Here we have 14 crystals that contain gallium. For each one, the minimum direct gap and effective hole mass were calculated with HSE06 in the unnamed plane-wave code. Before these calculations, the crystal structures had been relaxed. The method for that was r2SCAN.

```
crystal      structure  minimum direct gap (eV)  hole mass (mₑ)
AlGa2In2N5       I-4m2                    1.972            0.39
AlGa2AsP2         Imm2                    2.509            0.24
GaIn4Sb2P3        Imm2                    0.421            0.10
AlGa2Sb2As        Imm2                    1.297            0.15
AlGaSbP           P3m1                    0.877            0.19
AlGa2In2P5       I-4m2                    2.210            0.25
AlGa2In2As5      I-4m2                    1.092            0.14
GaB2P3            P3m1                    2.065            0.28
GaIn4As2P3        Imm2                    0.956            0.15
GaAgO2            P3m1                    2.799            2.38
NaGaSnS4           I-4                    3.480            0.94
Ba3Ga2O6        I4/mmm                    2.941            1.16
AlGa2In2Sb5      I-4m2                    0.721            0.10
GaPSe2S2            C2                    3.009            0.75
```

The effective hole mass and the minimum direct gap tend to move together. A larger effective hole mass usually comes with a larger minimum direct gap. There can be exceptions. Compare AlGa2In2N5 with AlGa2AsP2. The effective hole mass is 0.39 mₑ for AlGa2In2N5 and 0.24 mₑ for AlGa2AsP2. The minimum direct gap is 1.972 eV for AlGa2In2N5 and 2.509 eV for AlGa2AsP2. So here the trend breaks, since the minimum direct gap of AlGa2In2N5 is smaller.